A table of distance to the site's neighbours and change in volume per atom for point defects in crystals that contain carbon

The table below lists the distance to the site's neighbours and change in volume per atom of 15 point defects in crystals that contain carbon. All values were calculated with SevenNet-l3i5 in SevenNet 0.13.0.

| crystal | crystal structure | defect | mean distance to neighbours (Å) | change in volume (%) |
|---|---|---|---|---|
| TaSi2SnC2 | Imm2 | 25% N | 1.909 | -0.92 |
| Zr2SnC | P6_3/mmc | 12.5% Ga | 3.221 | -0.76 |
| Hf2InC | P6_3/mmc | O-doped, cell of 32 atoms | 2.300 | -0.75 |
| Zr4HfC2N3 | Cm | O-doped, cell of 30 atoms | 2.382 | -0.46 |
| TaMoC2 | P-6m2 | Nb-doped, cell of 36 atoms | 2.259 | -0.02 |
| NbMoCN | P3m1 | B-doped, cell of 36 atoms | 2.246 | 0.04 |
| Ti4C3N | Pm-3m | F-doped, cell of 32 atoms | 2.292 | 0.44 |
| TiSiC2 | P3m1 | Nb-doped, cell of 36 atoms | 2.049 | 0.67 |
| TiWCN | P3m1 | 11.1% Zr | 2.272 | 0.86 |
| SiC | R3m | 4.76% B | 1.993 | 0.99 |
| HfTaNbC3 | P3m1 | Zr-doped, cell of 24 atoms | 2.301 | 1.19 |
| HfTa2C3 | Immm | 16.7% B | 2.310 | 1.41 |
| Ti7NbC4 | R3m | 12.5% Cl | 2.332 | 3.45 |
| Na2MgC2O6 | R-3 | Cl-doped, cell of 44 atoms | 1.856 | 4.89 |
| Zr4MoC5 | R-3m | 20% Se | 2.801 | 11.91 |

The distance to the site's neighbours spans a range from 1.856 Å for Cl-doped Na2MgC2O6 up to 3.221 Å for Zr2SnC with 12.5% Ga. These are the smallest and largest values in the table. In this table, the change in volume per atom and the distance to the site's neighbours do not seem to be related in any clear way. Zr2SnC with 12.5% Ga and O-doped Hf2InC have nearly the same change in volume per atom, -0.76 % and -0.75 %, but their distance to the site's neighbours differs clearly: 3.221 Å against 2.300 Å.